Computed mean nearest-neighbour distance and surface energy for films with (10-10) faces

For 15 films with (10-10) faces, we calculated mean nearest-neighbour distance and surface energy with MACE-MPA-0 in MACE. The results are in the table.

| crystal | crystal structure | film | mean nearest-neighbour distance (Å) | surface energy (J/m²) |
|---|---|---|---|---|
| Zr3C2N(10-10) | P-31m | 4.9 Å | 2.15 | 2.67 |
| CoPd(10-10) | R-3m | 4.6 Å | 2.45 | 1.64 |
| MgTe(10-10) | wurtzite | 7.9 Å | 2.75 | 0.27 |
| NiAu(10-10) | R-3m | 6.5 Å | 2.56 | 0.99 |
| NbC(10-10) | NiAs type | 8.1 Å | 2.20 | 2.32 |
| Co2Pd(10-10) | CdI2 type | 6.8 Å | 2.43 | 1.88 |
| NbReSi(10-10) | P-62m | 11.9 Å | 2.52 | 2.61 |
| Ni2Pd(10-10) | CdI2 type | 11.4 Å | 2.47 | 1.82 |
| Zn2Ag(10-10) | P6_3/mmc | 8.8 Å | 2.63 | 0.73 |
| FeGe(10-10) | P6/mmm | 10.0 Å | 2.45 | 1.60 |
| YSc2N3(10-10) | P-3m1 | 11.3 Å | 2.16 | 2.38 |
| Cu3AuSn4(10-10) | P-3m1 | 7.4 Å | 2.62 | 0.57 |
| Al2Si(10-10) | CdI2 type | 17.2 Å | 2.67 | 0.75 |
| NiBi(10-10) | NiAs type | 7.2 Å | 2.60 | 0.67 |
| MnZnTe2(10-10) | P-3m1 | 10.7 Å | 2.82 | 0.21 |

A higher surface energy tends to go with a smaller mean nearest-neighbour distance. Compare NbReSi(10-10) and Co2Pd(10-10). NbReSi(10-10) has a higher surface energy (2.61 J/m², against 1.88 J/m² for Co2Pd(10-10)), but a larger mean nearest-neighbour distance (2.52 Å, against 2.43 Å). MnZnTe2(10-10) has the largest mean nearest-neighbour distance, at 2.82 Å. Zr3C2N(10-10) has the smallest mean nearest-neighbour distance, at 2.15 Å.